Crystals that contain tin: computed formation energy, bulk modulus, volume per atom and Young's modulus

For 11 crystals that contain tin, formation energy, bulk modulus, volume per atom and Young's modulus were calculated with MACE-MPA-0+D3(BJ) in MACE 0.3.16. The table sums up what came out.

| crystal | structure | formation energy (eV/atom) | bulk modulus (GPa) | volume per atom (Å³) | Young's modulus (GPa) |
|---|---|---|---|---|---|
| Si2Ge3SnN8 | Pm | -0.480 | 171.4 | 12.347 | 173.15 |
| BeSnS2 | Cm | -0.607 | 39.4 | 19.872 | 52.14 |
| HfSn2Se6 | C2/m | -0.702 | 26.6 | 25.340 | 39.38 |
| Na4TiZn2SnSe6S2 | Cm | -0.901 | 33.0 | 24.136 | 28.12 |
| ZnSnO3 | R3m | -1.610 | 162.7 | 12.080 | 103.59 |
| SiGeSn2O8 | Cmmm | -2.082 | 217.9 | 10.475 | 303.59 |
| SnSiO4 | F-43m | -2.110 | 103.0 | 22.781 | 68.57 |
| Si2GeSnO8 | Immm | -2.313 | 246.2 | 9.410 | 357.22 |
| ZnAl2SnO6 | P-3m1 | -2.326 | 129.4 | 11.163 | 161.32 |
| Ba4HfSnPb2O12 | I4/mmm | -2.483 | 126.8 | 15.294 | 180.07 |
| Sr2ZrSnO6 | Amm2 | -2.952 | 143.2 | 14.075 | 166.12 |

The largest volume per atom in the table belongs to HfSn2Se6, at 25.340 Å³, and the smallest to Si2GeSnO8, at 9.410 Å³. Sorting by bulk modulus mostly sorts by volume per atom in reverse: crystals with a higher bulk modulus generally show a smaller volume per atom. Compare Si2Ge3SnN8 with ZnAl2SnO6: Si2Ge3SnN8 has the higher bulk modulus, 171.4 GPa against 129.4 GPa, and still its volume per atom is larger, 12.347 Å³ against 11.163 Å³. If we split the table, the 3 crystals that contain germanium come to 10.744 Å³ on average for volume per atom, and the remaining ones to 18.093 Å³.